Below are calculated values for 8 crystals of space group R3m that contain selenium. The table gives the band gaps, computed with PBE in the unnamed code. The formula alone gives the mean atomic mass. No calculation was needed for it.

```
crystal      band gap (eV)  mean atomic mass (u)
Cd5Te4Se             0.341                115.14
HfSeS                0.344                 96.51
Mg5SeS4              2.657                 32.87
Zn2TeSe              0.481                 84.33
Cd2Hg2SeS3           0.000                100.14
Zn4CdHg3Se8          0.000                100.47
CdSnTeSe             0.000                109.42
MgCdSe2              1.259                 73.66
```

Of the crystals in the table, 5 contain cadmium. They average 0.320 eV in band gap. The remaining crystals average 1.161 eV. The band gap and the mean atomic mass tend to move in opposite directions. A larger band gap usually comes with a lower mean atomic mass. Compare Cd5Te4Se with Cd2Hg2SeS3. The band gap is 0.341 eV for Cd5Te4Se and 0.000 eV for Cd2Hg2SeS3. The mean atomic mass is 115.14 u for Cd5Te4Se and 100.14 u for Cd2Hg2SeS3, so it is higher for the crystal with the larger band gap.